**Table of minimum direct gap and ionisation energy for sheets that contain hafnium**

This table collects minimum direct gap and ionisation energy for 9 sheets that contain hafnium, all obtained from LDA calculations in SIESTA 5.4.2. The geometries used here come from an earlier relaxation with r2SCAN+D3(BJ).

```
crystal             form  minimum direct gap (eV)  ionisation energy (eV)
ZrHfTiS6        2 layers                      1.0                    6.28
ZrHf2TiSe8  single layer                      0.2                    5.78
Zr2Hf3SeS9  single layer                      1.0                    6.31
HfSeS           3 layers                      0.6                    5.93
Zr2HfSnS8       2 layers                      1.1                    6.55
Zr2HfTiSe8  single layer                      0.2                    5.78
ZrHf4Se10   single layer                      0.6                    5.91
Hf4TiSe10   single layer                      0.1                    5.69
ZrHfS4          2 layers                      1.0                    6.57
```

The ionisation energy ranges from 5.69 eV for Hf4TiSe10 to 6.57 eV for ZrHfS4. Sorting by ionisation energy shows a tendency: a higher ionisation energy is usually paired with a larger minimum direct gap. Compare ZrHfS4 and Zr2HfSnS8. The ionisation energy is 6.57 eV for ZrHfS4 and 6.55 eV for Zr2HfSnS8, and the minimum direct gap is 1.0 eV for ZrHfS4 and 1.1 eV for Zr2HfSnS8. The crystal with the higher ionisation energy thus has the smaller minimum direct gap, against the tendency. For the 6 crystals that contain selenium, the mean ionisation energy is 5.90 eV, compared with 6.47 eV for the others.